Below are the band gap, effective electron mass, volume per atom and formation energy of 12 crystals that contain sulfur. They were calculated, not measured. The method was PBEsol, and the program was GPAW.

```
crystal        structure  band gap (eV)  electron mass (mₑ)  volume per atom (Å³)  formation energy (eV/atom)
Mg3ZnS2O2           Cmmm           2.16               0.349                  13.7                      -1.515
Zn3SiGe2C3S3        P31c           1.38               0.343                  14.6                      -0.057
KMoS2                P-1           0.87               0.550                  19.0                      -0.965
Mg3Zn5SeS7          P3m1           1.68               0.186                  20.8                      -1.016
Li2ZnSnS4             Pc           2.19               0.365                  21.2                      -0.916
ZnInCdCuS4           I-4           0.52               0.087                  21.3                      -0.624
YCuS2              P-4m2           1.22               0.291                  22.5                      -1.220
Ge2SeS3               C2           1.91               0.655                  24.2                      -0.315
Ga4Tl4TeSe2S5         Pm           0.32               0.311                  24.5                      -0.538
KCrAs2S7              C2           0.44               0.380                  24.7                      -0.376
ZnCd4Se3S2            Cm           0.68               0.079                  25.4                      -0.608
Cs4NaTa2AgS8        F222           2.41               1.983                  32.8                      -1.152
```

No crystal in the table exceeds the volume per atom of Cs4NaTa2AgS8, which is 32.8 Å³. None falls below that of Mg3ZnS2O2, which is 13.7 Å³. The volume per atom and the band gap show no clear relation in this table.